## Crystals that contain oxygen: density and volume per atom

The values in the table are not measured but calculated: density and volume per atom for 9 crystals that contain oxygen, obtained with PBE in VASP. Keep in mind that the mean atomic mass needs no calculation of this kind, since the formula alone fixes it.

| crystal | density (g/cm³) | mean atomic mass (u) | volume per atom (Å³) |
|---|---|---|---|
| Mg3O (P6_3/mmc) | 1.9 | 22.23 | 19.04 |
| Mg2O (CdI2 type) | 2.6 | 21.54 | 13.83 |
| Si2O (Ama2) | 3.0 | 24.06 | 13.47 |
| BaSr2O2 (I4/mmm) | 4.0 | 68.91 | 28.53 |
| SrAlO (P6_3mc) | 4.0 | 43.53 | 17.88 |
| HfTi3O8 (Cmmm) | 6.4 | 37.51 | 9.79 |
| SnPbO2 (Pmma) | 7.1 | 89.48 | 20.84 |
| HfO3 (P4/mmm) | 8.8 | 56.62 | 10.74 |
| Rh2O (antifluorite) | 9.5 | 73.94 | 12.95 |

If we order the crystals by mean atomic mass, the density mostly increases along the list as well. Not every pair follows this. Although BaSr2O2 has a higher mean atomic mass than HfTi3O8 (68.91 u against 37.51 u), its density is lower (4.0 g/cm³ against 6.4 g/cm³).

Why is BaSr2O2 less dense than HfTi3O8 when its atoms are heavier? Its atoms take up more room, 28.53 Å³ against 9.79 Å³ per atom, and that accounts for the difference. Looking down the density column, the largest value belongs to Rh2O (9.5 g/cm³) and the smallest to Mg3O (1.9 g/cm³). Measured volumes are usually slightly smaller than those from PBE, so densities from PBE tend to be slightly too low.